**Volume per atom and minimum direct gap of crystals of space group R-3c**

We ran PBEsol calculations in VASP 6.6.1 on 21 crystals of space group R-3c, and the table shows the resulting volume per atom and minimum direct gap. Note on the columns: the mean atomic mass follows from the formula alone and does not depend on the calculations.

| crystal | mean atomic mass (u) | volume per atom (Å³) | minimum direct gap (eV) |
|---|---|---|---|
| Cs6Cl4O | 86.8 | 37.44 | 2.23 |
| LaAlSe3 | 80.6 | 23.28 | 0.63 |
| Ca4PtO6 | 41.0 | 12.62 | 2.41 |
| YF3 | 36.5 | 20.28 | 7.33 |
| CaGeO3 | 32.1 | 14.19 | 2.86 |
| AgNO3 | 34.0 | 12.71 | 1.61 |
| Lu2S3 | 89.2 | 23.12 | 2.60 |
| ZnGeO3 | 37.2 | 11.00 | 1.29 |
| In5Cl9 | 63.8 | 26.88 | 2.62 |
| ZnSiO3 | 28.3 | 10.60 | 2.65 |
| MoF3 | 38.2 | 14.74 | 1.58 |
| TiHgO3 | 59.3 | 11.37 | 1.41 |
| ScF3 | 25.5 | 16.25 | 6.23 |
| Rb6Br4O | 77.1 | 36.19 | 1.66 |
| FeBO3 | 22.9 | 8.91 | 0.62 |
| ScCoO3 | 30.4 | 9.21 | 0.38 |
| Na2Ta4O11 | 55.6 | 12.02 | 3.61 |
| Lu2Se3 | 117.4 | 26.42 | 2.05 |
| ZnCO3 | 25.1 | 9.35 | 4.54 |
| AlH3 | 7.5 | 7.98 | 2.54 |
| Sr4PtO6 | 58.3 | 14.63 | 2.20 |

The minimum direct gap ranges from 0.38 eV for ScCoO3 up to 7.33 eV for YF3. We could not find any clear connection between the mean atomic mass and the minimum direct gap in these crystals. YF3 and ZnGeO3 match closely in mean atomic mass (36.5 u versus 37.2 u) but are well apart in minimum direct gap, where YF3 has 7.33 eV and ZnGeO3 has 1.29 eV. The 3 crystals that contain fluorine have a mean minimum direct gap of 5.05 eV, while the others average 2.11 eV.